Films that contain lanthanum and their ionisation energy, minimum direct gap and electron affinity

The table we put together listed the ionisation energy, minimum direct gap and electron affinity of 6 films that contain lanthanum, all calculated with HSE06 in the unnamed plane-wave code. All the crystal structures had been relaxed beforehand with r2SCAN, and those were the structures the calculations used.

| crystal | crystal structure | film | ionisation energy (eV) | minimum direct gap (eV) | electron affinity (eV) |
|---|---|---|---|---|---|
| LaNiBi(110) | half-Heusler | 9.4 Å | 3.436 | 0.77 | 2.75 |
| La2SbTe3(100) | P4/nmm | 8.8 Å | 4.919 | 0.63 | 4.29 |
| La3LuO6(010) | Cm | 3.8 Å | 4.998 | 4.01 | 1.15 |
| KLaTiO4(100) | P4/nmm | 5.7 Å | 5.083 | 4.04 | 1.23 |
| LaYO3(11-20) | P-3m1 | 3.8 Å | 5.093 | 3.95 | 1.24 |
| LaAlO3(11-20) | R-3c | 10.7 Å | 7.160 | 5.20 | 1.96 |

The highest ionisation energy in the table belonged to LaAlO3(11-20) (7.160 eV), and the lowest ionisation energy belonged to LaNiBi(110) (3.436 eV). When we lined up ionisation energy against minimum direct gap, the crystals with a higher ionisation energy mostly had a larger minimum direct gap too, though not in every case. Take La2SbTe3(100) and LaNiBi(110). La2SbTe3(100) had a higher ionisation energy (4.919 eV vs. 3.436 eV) but a smaller minimum direct gap (0.63 eV vs. 0.77 eV), which went against the trend. For La2SbTe3(100) and La3LuO6(010) the ionisation energy was practically the same (4.919 eV and 4.998 eV), while the minimum direct gap was not, with 0.63 eV for La2SbTe3(100) and 4.01 eV for La3LuO6(010).